Results for crystals that contain palladium: density, density of states near the Fermi level, formation energy and volume per atom

We calculated the density, density of states near the Fermi level, formation energy and volume per atom of 8 crystals that contain palladium with PBE, using VASP. The results are collected in the table.

| crystal | structure | density (g/cm³) | DOS within 0.2 eV of the Fermi level (states/eV per atom) | formation energy (eV/atom) | volume per atom (Å³) |
|---|---|---|---|---|---|
| CoNiPdPt | Cmmm | 12.9 | 1.26 | 0.0178 | 13.4 |
| Ni2PdSn | Heusler | 10.0 | 0.62 | -0.2304 | 14.2 |
| MnFe2Pd3 | P4/mmm | 9.5 | 0.73 | -0.0768 | 14.2 |
| CoNiPd2Si2Sn2 | Pm | 7.9 | 0.31 | -0.2835 | 16.3 |
| Hf2CoPd2Si4 | Imm2 | 8.1 | 0.52 | -0.3321 | 17.0 |
| Li4In2CdPd | R3m | 5.5 | 0.34 | -0.3901 | 17.9 |
| YZnAlPd | F-43m | 6.5 | 0.42 | -0.6137 | 18.3 |
| In3Pd3Sn2 | R3m | 8.2 | 0.39 | -0.2375 | 22.7 |

The volume per atom ranges from 13.4 Å³ for CoNiPdPt to 22.7 Å³ for In3Pd3Sn2. There is a tendency for the volume per atom to be smaller when the formation energy is higher. One exception is In3Pd3Sn2. Its formation energy is higher than that of Hf2CoPd2Si4 (-0.2375 eV/atom against -0.3321 eV/atom), and still its volume per atom, at 22.7 Å³, is larger than that of Hf2CoPd2Si4, at 17.0 Å³.